### Calculated elastic constant C12 and maximum zone-centre phonon frequency without LO shift of crystals with the zinc-blende structure

This table collects the elastic constant C12 and maximum zone-centre phonon frequency without LO shift of 7 crystals with the zinc-blende structure. Each value was calculated in VASP 6.6.1 with AM05.

| crystal | C12 (GPa) | max. phonon at Γ, no LO shift (cm⁻¹) |
|---|---|---|
| SiC | 138 | 788.6 |
| BAs | 71 | 694.0 |
| BSb | 61 | 600.4 |
| GeSn | 36 | 227.9 |
| InGe | 44 | 165.7 |
| CdTe | 33 | 137.7 |
| HgTe | 33 | 105.2 |

With 788.6 cm⁻¹, the maximum zone-centre phonon frequency without LO shift of SiC is the highest in the table. That of HgTe, 105.2 cm⁻¹, is the lowest. Crystals with a higher maximum zone-centre phonon frequency without LO shift tend to have a higher elastic constant C12 as well. The trend does not hold for GeSn and InGe. Although the maximum zone-centre phonon frequency without LO shift of GeSn is higher, at 227.9 cm⁻¹ compared with 165.7 cm⁻¹, its elastic constant C12 is lower: 36 GPa against 44 GPa.